Calculated surface energy and band gap of films that contain zinc

The table below lists the surface energy and band gap of 9 films that contain zinc, as they were calculated with PBE+D3 in SIESTA 5.4.2.

```json
[
  {"crystal": "NaZnP(100)", "crystal structure": "P4/nmm", "film": "12.0 Å", "surface energy (J/m²)": 0.923, "band gap (eV)": 0.86},
  {"crystal": "ZnTe(11-20)", "crystal structure": "wurtzite", "film": "8.7 Å", "surface energy (J/m²)": 0.408, "band gap (eV)": 2.31},
  {"crystal": "ZnSnO3(10-11)", "crystal structure": "R-3", "film": "8.9 Å", "surface energy (J/m²)": 1.965, "band gap (eV)": 1.04},
  {"crystal": "ZnHg2Te3(010)", "crystal structure": "Imm2", "film": "6.9 Å", "surface energy (J/m²)": 0.383, "band gap (eV)": 1.38},
  {"crystal": "Mg2Zn3Te5(010)", "crystal structure": "R3m", "film": "4.4 Å", "surface energy (J/m²)": 0.384, "band gap (eV)": 2.83},
  {"crystal": "ZnO(10-10)", "crystal structure": "wurtzite", "film": "11.2 Å", "surface energy (J/m²)": 1.365, "band gap (eV)": 1.11},
  {"crystal": "ZnSe(110)", "crystal structure": "zinc blende", "film": "15.9 Å", "surface energy (J/m²)": 0.596, "band gap (eV)": 1.75},
  {"crystal": "MgZnTe2(11-20)", "crystal structure": "P3m1", "film": "4.4 Å", "surface energy (J/m²)": 0.405, "band gap (eV)": 3.06},
  {"crystal": "MgZnO2(010)", "crystal structure": "Cmmm", "film": "11.8 Å", "surface energy (J/m²)": 3.485, "band gap (eV)": 0.00}
]
```

Where the surface energy was higher, the band gap was mostly smaller. An exception was found in ZnTe(11-20) and ZnHg2Te3(010). Although the surface energy was higher for ZnTe(11-20) (0.408 J/m²) than for ZnHg2Te3(010) (0.383 J/m²), the band gap of ZnTe(11-20) was larger: 2.31 eV against 1.38 eV.

The crystals ZnHg2Te3(010) and Mg2Zn3Te5(010) had nearly the same surface energy, 0.383 J/m² and 0.384 J/m², but clearly different values of the band gap: 1.38 eV and 2.83 eV. The largest band gap in the table was that of MgZnTe2(11-20), 3.06 eV, and the smallest was that of MgZnO2(010), 0.00 eV.